For this numerical experiment the defect formation energy and outward shift of the neighbours of 15 oxygen vacancies in crystals that contain oxygen were calculated with MACE-MPA-0+D3(BJ), using MACE 0.3.16, and the results are collected in the following table.

| crystal | crystal structure | defect | defect formation energy (eV) | mean outward shift of neighbours (Å) |
|---|---|---|---|---|
| ZrHf3O8 | Amm2 | O vacancy (site 5 of 6), cell of 23 atoms | 5.9 | 0.080 |
| BaSrTi2O6 | P4mm | O vacancy (site 3 of 4), cell of 29 atoms | 5.2 | 0.149 |
| Zr3HfO8 | P-4m2 | O vacancy (site 4 of 4), cell of 47 atoms | 4.8 | 0.133 |
| MgSn5O6 | Cm | O vacancy (site 2 of 3), cell of 35 atoms | 3.9 | 0.172 |
| SnSiO4 | Cmmm | O vacancy (3-fold site), +0.8% biaxial strain in the (001) plane, cell of 23 atoms | 4.6 | −0.094 |
| ZrHfSi2O8 | I-4m2 | O vacancy (site 1 of 2), cell of 35 atoms | 5.8 | −0.170 |
| ZrHfTi2O8 | Cm | O vacancy (site 2 of 8), cell of 35 atoms | 5.6 | 0.106 |
| ZrHf2TiO8 | Pm | O vacancy (next to 2 Hf and 1 Ti), cell of 23 atoms | 4.8 | 0.141 |
| SiGeO4 | Pc | O vacancy (site 1 of 4), cell of 23 atoms | 4.4 | −0.267 |
| Sr2PdO3 | Immm | O vacancy (next to 2 Pd), cell of 29 atoms | 2.9 | −0.213 |
| TiO2 | P2_1/c | O vacancy (3-fold site), cell of 23 atoms | −0.4 | 0.129 |
| MgO | rock salt | O vacancy, cell of 31 atoms | 7.9 | −0.004 |
| Ba2TiSnO6 | Fm-3m | O vacancy, cell of 39 atoms | 4.3 | −0.002 |
| TiSi3O8 | Cmmm | O vacancy (site 1 of 3), cell of 23 atoms | 6.5 | 0.051 |
| BaTiO3 | Amm2 | O vacancy (next to 1 Ti), cell of 29 atoms | 5.2 | 0.287 |

Sorting the crystals by outward shift of the neighbours does not bring their defect formation energy into any recognizable order. For the 4 crystals that contain silicon, the mean outward shift of the neighbours is −0.120 Å, and for all other crystals in the table it is 0.089 Å.

All defects considered are neutral, with energies given for atoms exchanged with the pure elements.